### Comparison of crystals that contain silicon by effective hole mass and band gap

Below are the effective hole mass and band gap of 6 crystals that contain silicon, obtained from EV93 calculations in VASP. Geometries come from a separate, earlier relaxation with r2SCAN. The mean atomic mass is independent of the calculations, being determined by the formula.

```
crystal    structure  hole mass (mₑ)  mean atomic mass (u)  band gap (eV)
TiSiC2        P6_3mc             0.7                 24.99          1.139
HfSiC2        P6_3mc             0.5                 57.65          1.300
Ti2SiGeO8      I-4m2             2.1                 27.04          2.784
ZrSiC2        P6_3mc             0.3                 35.83          0.909
CaLa2SiO6        R-3             1.6                 44.20          4.083
SiGeSn2O8      I-4m2             2.9                 38.84          2.139
```

Among these crystals, the band gap is largest for CaLa2SiO6 (4.083 eV) and smallest for ZrSiC2 (0.909 eV). Ordered by band gap, the crystals fall roughly into the same order of effective hole mass. The trend does not hold for CaLa2SiO6 relative to SiGeSn2O8. The band gap is larger for CaLa2SiO6 (4.083 eV) than for SiGeSn2O8 (2.139 eV), while the effective hole mass is smaller for CaLa2SiO6 (1.6 mₑ) than for SiGeSn2O8 (2.9 mₑ). Along the series TiSiC2 1.139 eV, ZrSiC2 0.909 eV, HfSiC2 1.300 eV, only one element changes, moving down a group, but the band gap does not change in one direction.